The table below lists the formation energy, mean nearest-neighbour distance and band gap of 10 crystals of space group Amm2, calculated with BLYP in SIESTA.

<table>
<tr><th>crystal</th><th>formation energy (eV/atom)</th><th>mean nearest-neighbour distance (Å)</th><th>band gap (eV)</th></tr>
<tr><td>PbTiO3</td><td>−2.49</td><td>2.0000</td><td>2.56</td></tr>
<tr><td>Hf3TiO8</td><td>−3.59</td><td>2.0154</td><td>2.64</td></tr>
<tr><td>TaW3N4</td><td>−0.51</td><td>2.2287</td><td>0.00</td></tr>
<tr><td>Ca2ZnPt</td><td>−0.87</td><td>2.8814</td><td>0.00</td></tr>
<tr><td>Ca2HfSnO6</td><td>−2.79</td><td>2.1279</td><td>2.47</td></tr>
<tr><td>SrLa4PbO8</td><td>−3.21</td><td>2.4479</td><td>3.09</td></tr>
<tr><td>Ta2Ru3MoSi3</td><td>−0.37</td><td>2.5435</td><td>0.00</td></tr>
<tr><td>Hf3SnO8</td><td>−3.17</td><td>2.0764</td><td>2.32</td></tr>
<tr><td>ZrHf3O8</td><td>−3.73</td><td>2.0825</td><td>4.22</td></tr>
<tr><td>W2MoN3</td><td>−0.33</td><td>2.2139</td><td>0.00</td></tr>
</table>

A crystal with a larger band gap usually has a lower formation energy, with some exceptions. The comparison of PbTiO3 with Hf3SnO8 departs from the trend: the band gap is 2.56 eV for PbTiO3 and 2.32 eV for Hf3SnO8, but the formation energy is −2.49 eV/atom and −3.17 eV/atom, so PbTiO3 has the higher value.

With BLYP, calculated band gaps usually fall below measured values.